For 9 crystals of space group P-3m1 that contain oxygen, we calculated longitudinal speed of sound, elastic constant C11 and mean nearest-neighbour distance with PET-MAD-S 1.6 as implemented in UPET 0.3.1, and the results are collected below.

| crystal | longitudinal speed of sound (km/s) | C11 (GPa) | mean nearest-neighbour distance (Å) |
|---|---|---|---|
| Ba3ZrSn2O9 | 6.536 | 288.97 | 2.24 |
| NaLiTa2O4 | 5.561 | 379.16 | 2.15 |
| Ba3HfSn2O9 | 6.262 | 293.69 | 2.24 |
| V2In4O7 | 3.442 | 67.11 | 1.97 |
| Ba3TiSn2O9 | 6.663 | 304.40 | 2.19 |
| CsRe2BiO8 | 2.219 | 29.18 | 1.94 |
| NaLiNb2O4 | 6.787 | 341.57 | 2.16 |
| Re2MoO9 | 7.837 | 385.76 | 1.86 |
| NaLiV2O4 | 8.353 | 402.73 | 2.04 |

The elastic constant C11 and the longitudinal speed of sound move in the same direction for most of these crystals, with a higher elastic constant C11 generally meaning a higher longitudinal speed of sound. The tendency does not hold for NaLiTa2O4 compared with Ba3ZrSn2O9. Although the elastic constant C11 of NaLiTa2O4 is higher, at 379.16 GPa against 288.97 GPa, its longitudinal speed of sound of 5.561 km/s is lower than the 6.536 km/s of Ba3ZrSn2O9.